**Calculated minimum direct gap, electron affinity, mean nearest-neighbour distance and surface energy of films with (11-20) faces**

Here we list 11 films with (11-20) faces together with their minimum direct gap, electron affinity, mean nearest-neighbour distance and surface energy. The values are results of PBEsol calculations that we run in the unnamed plane-wave code.

| crystal | crystal structure | film | minimum direct gap (eV) | electron affinity (eV) | mean nearest-neighbour distance (Å) | surface energy (J/m²) |
|---|---|---|---|---|---|---|
| AlBN2(11-20) | R3m | 8.5 Å | 2.580 | 2.645 | 1.5935 | 1.3 |
| Al2O3(11-20) | R3m | 4.5 Å | 3.110 | 3.524 | 1.7709 | 1.6 |
| CuScO2(11-20) | R-3m | 6.4 Å | 2.378 | 2.053 | 1.8553 | 1.1 |
| NaAlO2(11-20) | R-3m | 4.3 Å | 2.309 | 2.410 | 1.9472 | 1.7 |
| BaNiO3(11-20) | P6_3mc | 5.6 Å | 1.011 | 3.564 | 1.9978 | 0.9 |
| Ga3As2P(11-20) | P3m1 | 3.9 Å | 1.808 | 3.738 | 2.3462 | 0.6 |
| Zn2Cd2TeS3(11-20) | P3m1 | 10.1 Å | 1.167 | 3.994 | 2.3929 | 0.2 |
| Zn4CdTeSe4(11-20) | R3m | 8.2 Å | 1.616 | 3.880 | 2.4430 | 0.3 |
| Cd4TeS3(11-20) | R-3m | 7.8 Å | 0.211 | 4.812 | 2.5710 | 0.5 |
| NaBiS2(11-20) | R-3m | 8.1 Å | 1.958 | 2.994 | 2.6213 | 0.5 |
| CsCd4As3(11-20) | R-3m | 4.5 Å | 1.099 | 2.791 | 2.7200 | 0.4 |

The table shows a tendency for minimum direct gap to fall where mean nearest-neighbour distance rises. One departure is seen for NaBiS2(11-20), whose mean nearest-neighbour distance of 2.6213 Å is larger than the 1.9978 Å of BaNiO3(11-20), while its minimum direct gap of 1.958 eV is larger than the 1.011 eV of BaNiO3(11-20). At the top of the range for minimum direct gap stands Al2O3(11-20) with 3.110 eV. At the bottom stands Cd4TeS3(11-20) with 0.211 eV.